**Calculated net spin moment per atom, magnetocrystalline anisotropy per volume, mean nearest-neighbour distance and orbital moment of the most magnetic element for crystals that contain manganese**

For 10 crystals that contain manganese, we compute the net spin moment per atom, magnetocrystalline anisotropy per volume, mean nearest-neighbour distance and orbital moment of the most magnetic element with PBEsol, using the unnamed plane-wave code, and collect the results in the table below.

| crystal | structure | net moment per atom (μB) | magnetic anisotropy per volume, positive for an easy axis (MJ/m³) | mean nearest-neighbour distance (Å) | orbital moment of the most magnetic element (μB) |
|---|---|---|---|---|---|
| Mn3Ge2Sn | P6/mmm | 0.939 | 0.73 | 2.493 | 0.030 |
| SrMnSeO6 | P312 | 0.333 | 0.14 | 1.897 | -0.021 |
| MnNiSi | P6_3/mmc | 0.774 | 0.05 | 2.344 | 0.012 |
| SrMnF6 | R-3m | 0.375 | -0.13 | 1.914 | -0.023 |
| Mn4FeCo3 | P4/mmm | 1.864 | -0.16 | 2.422 | 0.017 |
| Mn3CdGe2 | P6/mmm | 1.140 | -0.23 | 2.488 | 0.014 |
| MnRuGe | P6_3/mmc | 0.870 | -0.45 | 2.479 | 0.019 |
| Mn3Ge2Pb | P6/mmm | 0.950 | -1.11 | 2.503 | 0.024 |
| MnAlNiRh | Pmmm | 1.096 | -1.15 | 2.528 | 0.017 |
| MnGaNiRh | Pmmm | 1.107 | -1.53 | 2.543 | 0.018 |

The magnetocrystalline anisotropy per volume ranges from -1.53 MJ/m³ for MnGaNiRh up to 0.73 MJ/m³ for Mn3Ge2Sn. As a rule, the table shows a lower magnetocrystalline anisotropy per volume for crystals whose mean nearest-neighbour distance is larger. Mn3Ge2Sn does not follow this trend. Its mean nearest-neighbour distance is larger than that of SrMnF6 (2.493 Å against 1.914 Å), but its magnetocrystalline anisotropy per volume is higher (0.73 MJ/m³ against -0.13 MJ/m³).